**Point defects in crystals that contain lithium and their outward shift of the neighbours and maximum shift of a host atom**

The outward shift of the neighbours and maximum shift of a host atom of 7 point defects in crystals that contain lithium are given below. Each value is a calculated result. The calculations used MEAM in LAMMPS 22 Jul 2025.

```
crystal	crystal structure	defect	mean outward shift of neighbours (Å)	max. shift of a host atom (Å)
LiMg7	P-6m2	Mg-on-Li antisite, +0.5% biaxial strain in the (0001) plane, cell of 48 atoms	0.018	0.018
Li11Mg	P-6m2	Mg vacancy, cell of 47 atoms	0.011	0.029
Li	R-3m	Li vacancy (site 2 of 2), cell of 47 atoms	-0.020	0.034
LiMg	Amm2	Mg vacancy, −1.5% biaxial strain in the (10-10) plane, cell of 31 atoms	-0.045	0.131
Li3Mg2	C2/m	Mg vacancy, cell of 34 atoms	-0.043	0.225
Li7Mg	P-6m2	Li vacancy (site 3 of 3), cell of 47 atoms	-0.059	0.241
Li2Mg	Cmcm	Mg vacancy, cell of 35 atoms	-0.101	0.770
```

- The maximum shift of a host atom ranges from 0.018 Å to 0.770 Å. The low end is the Mg-on-Li antisite in LiMg7. The high end is the Mg vacancy in Li2Mg.
- The outward shift of the neighbours mostly falls as the maximum shift of a host atom grows. A few crystals may break this pattern.
- An exception: the Mg vacancy in Li3Mg2 has a maximum shift of a host atom of 0.225 Å, above the 0.131 Å of the Mg vacancy in LiMg. Its outward shift of the neighbours, -0.043 Å, is larger than the -0.045 Å of the Mg vacancy in LiMg.